With the unnamed code, the density of states near the Fermi level, mean nearest-neighbour distance, surface energy and work function were computed at the PBEsol level for 12 films that contain silicon, which are collected in the following table.

| crystal | crystal structure | film | DOS within 0.2 eV of the Fermi level (states/eV per atom) | mean nearest-neighbour distance (Å) | surface energy (J/m²) | work function (eV) |
|---|---|---|---|---|---|---|
| TiSi2(100) | Cmcm | 3.5 Å | 1.2 | 2.43 | 2.36 | 4.43 |
| HfTa2Si6(001) | C222 | 6.6 Å | 0.9 | 2.58 | 2.60 | 4.18 |
| VW2Si6(010) | C2/m | 6.7 Å | 0.9 | 2.52 | 2.50 | 4.35 |
| ZrNi2Si2(100) | I4/mmm | 7.5 Å | 0.9 | 2.34 | 2.53 | 4.64 |
| Hf3Si2(101) | P4/mbm | 9.6 Å | 0.8 | 2.59 | 2.56 | 3.76 |
| HfNi2Si2(100) | I4/mmm | 3.7 Å | 0.6 | 2.31 | 2.32 | 4.49 |
| Ta2NbSi2Ge4(001) | C222 | 20.0 Å | 0.6 | 2.61 | 2.05 | 4.40 |
| TiTaSi4(010) | Amm2 | 7.1 Å | 0.4 | 2.47 | 2.02 | 4.70 |
| MgSi(010) | P-1 | 5.8 Å | 0.3 | 2.55 | 0.79 | 3.29 |
| CoPtSi2(010) | Pmc2_1 | 11.8 Å | 0.3 | 2.28 | 2.35 | 4.79 |
| Pd5PtSi3(010) | Amm2 | 5.6 Å | 0.3 | 2.38 | 1.77 | 4.79 |
| ScCuSi(10-10) | P-62m | 21.9 Å | 0.3 | 2.53 | 2.04 | 3.19 |

Crystals with a larger work function tend to have a smaller mean nearest-neighbour distance. One deviation is found for Ta2NbSi2Ge4(001) and ScCuSi(10-10). The work function is 4.40 eV for Ta2NbSi2Ge4(001) and 3.19 eV for ScCuSi(10-10), while the mean nearest-neighbour distance is 2.61 Å and 2.53 Å, so the mean nearest-neighbour distance of Ta2NbSi2Ge4(001) is larger despite its larger work function.